Calculated band gaps for 17 crystals of space group P-6m2 (HSE06, VASP). Geometries: taken from a prior relaxation with PBE. Unlike the other columns, the mean atomic mass follows from the formula alone.

```
crystal    band gap (eV)  mean atomic mass (u)
SiCO4               7.40                 17.35
KCaCO3F             6.07                 22.60
KMg4AsO3            2.17                 28.80
ZnSiN2              0.00                 30.37
ZrSiO4              6.35                 30.55
Al2GaInO6           3.35                 33.45
SnSiO4              4.42                 35.13
MgIn2SiO6           1.49                 37.80
Na6GeTe             0.00                 42.27
LuGaIn2O6           2.94                 57.03
TaNb4C2N3           0.00                 61.86
LaCuSO              1.31                 62.63
Mn2TeO              0.00                 63.37
VIn2CS              0.00                 64.93
BaV2PbSe6           0.00                 92.02
Ba6GeTeN2           0.64                105.22
Cs4SnPI3            0.00                118.00
```

For the 10 entries that contain oxygen, the mean band gap comes to 3.55 eV, against 0.09 eV for the others. There is a general tendency here for a larger band gap to go with a lower mean atomic mass.

Compare LuGaIn2O6 with ZnSiN2: LuGaIn2O6 has the larger band gap (2.94 eV against 0.00 eV) but the higher mean atomic mass (57.03 u against 30.37 u). A further case: band gap is 0.64 eV for Ba6GeTeN2 and 0.00 eV for Na6GeTe, so Ba6GeTeN2 has the larger band gap. Even so, the mean atomic mass of Ba6GeTeN2 (105.22 u) is higher than that of Na6GeTe (42.27 u).